**Films with (100) faces: work function and mean nearest-neighbour distance**

The table lists the work function and mean nearest-neighbour distance of 16 films with (100) faces, calculated with PBEsol in the unnamed plane-wave code.

```
crystal            crystal structure                     film  work function (eV)  mean nearest-neighbour distance (Å)
Ti5NbN6(100)                    C2/m                    4.5 Å                3.34                                 2.05
Nb5V2(100)                      C2/m                    4.6 Å                3.86                                 2.45
ZrTiSi2(100)                  Pmn2_1                    5.5 Å                3.92                                 2.48
LaRhSi3(100)                    I4mm                    8.5 Å                4.03                                 2.51
TaMo2(100)                      Fmmm                    7.9 Å                4.04                                 2.63
Hf5Ge3Sn2Te5(100)                  –  10 Å, Sn at the surface                4.30                                 2.84
NiPdSiGe(100)                 Pmn2_1                    5.1 Å                4.51                                 2.31
ThCuAuGe2(100)                     –   8 Å, Au at the surface                4.53                                 2.59
CuAg2Sn(100)                  Pmn2_1                    6.9 Å                4.55                                 2.78
TaNbP2(100)                     Imm2                    5.0 Å                4.58                                 2.44
NiPdGe2(100)                  Pmn2_1                    7.0 Å                4.60                                 2.36
Al2Ru(100)                      Fddd                    8.2 Å                4.63                                 2.48
FeAs2(100)                      Pnnm                    7.9 Å                4.77                                 2.27
Ta2NbW5(100)                  I4/mmm                   11.3 Å                4.78                                 2.72
Ni4PdSi2Ge(100)                    –   9 Å, Pd at the surface                4.88                                 2.30
MnP(100)                        Pnma                   10.3 Å                4.90                                 2.25
```

Hf5Ge3Sn2Te5(100) has the largest mean nearest-neighbour distance in the table, 2.84 Å, and Ti5NbN6(100) has the smallest, 2.05 Å. For these crystals, knowing the work function says little about the mean nearest-neighbour distance. The work function is almost equal for NiPdSiGe(100) and CuAg2Sn(100), at 4.51 eV and 4.55 eV, while the mean nearest-neighbour distance differs clearly, at 2.31 Å and 2.78 Å.